Below are 9 films with (110) faces with their density of states near the Fermi level and work function. All values were calculated in GPAW at the PBEsol level.

| crystal | crystal structure | film | DOS within 0.2 eV of the Fermi level (states/eV per atom) | work function (eV) |
|---|---|---|---|---|
| SrSi2(110) | I4_1/amd | 6.2 Å | 0.37 | 3.4 |
| Cu(110) | fcc | 8.9 Å | 0.28 | 4.5 |
| NbAs2(110) | I4/mmm | 7.2 Å | 0.58 | 4.5 |
| MnFe2Ni3(110) | – | 10 Å, Mn at the surface | 0.83 | 4.5 |
| Ni2AuBi(110) | Heusler | 8.9 Å | 0.80 | 4.5 |
| TiAlRu2(110) | – | 9 Å, Al at the surface | 0.63 | 4.7 |
| Pd(110) | fcc | 4.1 Å | 2.71 | 4.8 |
| AlPt2Si(110) | – | 9 Å, Si at the surface | 0.41 | 5.0 |
| Au(110) | – | 9 Å, Au at the surface | 0.32 | 5.1 |

No clear trend links the density of states near the Fermi level to the work function here. Range of density of states near the Fermi level: from 0.28 states/eV per atom for Cu(110) up to 2.71 states/eV per atom for Pd(110).